Listed below are density of states near the Fermi level and surface energy of 7 films that contain silicon. All values were calculated with PBEsol using GPAW 26.7.0.

| crystal | crystal structure | film | DOS within 0.2 eV of the Fermi level (states/eV per atom) | surface energy (J/m²) |
|---|---|---|---|---|
| Si2GeC(11-20) | P6_3mc | 5.1 Å | 0.5 | 0.773 |
| CaMnSi(100) | P4/nmm | 9.7 Å | 0.7 | 1.407 |
| CePt2Si2(100) | P4/nmm | 4.2 Å | 1.8 | 1.591 |
| Ti2SiGe(010) | C2/m | 3.6 Å | 1.1 | 1.736 |
| Ni2Si(010) | Pnma | 7.4 Å | 0.6 | 2.252 |
| TiCoNiSi2(100) | I-4m2 | 7.1 Å | 0.9 | 2.502 |
| BeCo2Si(110) | Heusler | 7.5 Å | 0.6 | 2.905 |

The density of states near the Fermi level is highest for CePt2Si2(100) and lowest for Si2GeC(11-20). In these data, density of states near the Fermi level does not follow surface energy in any clear way.